Crystals that contain copper: computed density, density of states near the Fermi level and mean nearest-neighbour distance

The table lists the density, density of states near the Fermi level and mean nearest-neighbour distance of 8 crystals that contain copper, which we calculate with PBEsol in VASP. We compute the mean atomic mass from the formula rather than from the simulations.

| crystal | structure | density (g/cm³) | DOS within 0.2 eV of the Fermi level (states/eV per atom) | mean atomic mass (u) | mean nearest-neighbour distance (Å) |
|---|---|---|---|---|---|
| CuAgAu3Sn3 | P3m1 | 11.220 | 0.386 | 139.81 | 2.70 |
| CuAg5Bi2 | Pmm2 | 11.009 | 0.363 | 127.61 | 2.80 |
| CuAg2Sn | P2_1/m | 9.847 | 0.249 | 99.50 | 2.74 |
| Cu3Ag3Sn2 | Pmm2 | 9.666 | 0.268 | 93.96 | 2.75 |
| In5Ni4Cu | P4/m | 9.545 | 0.366 | 87.24 | 2.67 |
| InCoCu2 | P4mm | 9.476 | 0.708 | 75.21 | 2.52 |
| AlCu3 | Fm-3m | 7.512 | 0.264 | 54.41 | 2.50 |
| TiCuSn2O6 | R3 | 6.202 | 0.398 | 44.48 | 1.99 |

- Crystals with a larger mean nearest-neighbour distance mostly have a higher density as well.
- A case that does not fit is the comparison of Cu3Ag3Sn2 (mean nearest-neighbour distance 2.75 Å, density 9.666 g/cm³) with CuAgAu3Sn3 (mean nearest-neighbour distance 2.70 Å, density 11.220 g/cm³), where the larger mean nearest-neighbour distance is accompanied by a lower density.
- Among the crystals, CuAg5Bi2 reaches the largest mean nearest-neighbour distance with 2.80 Å, while TiCuSn2O6 shows the smallest mean nearest-neighbour distance with 1.99 Å.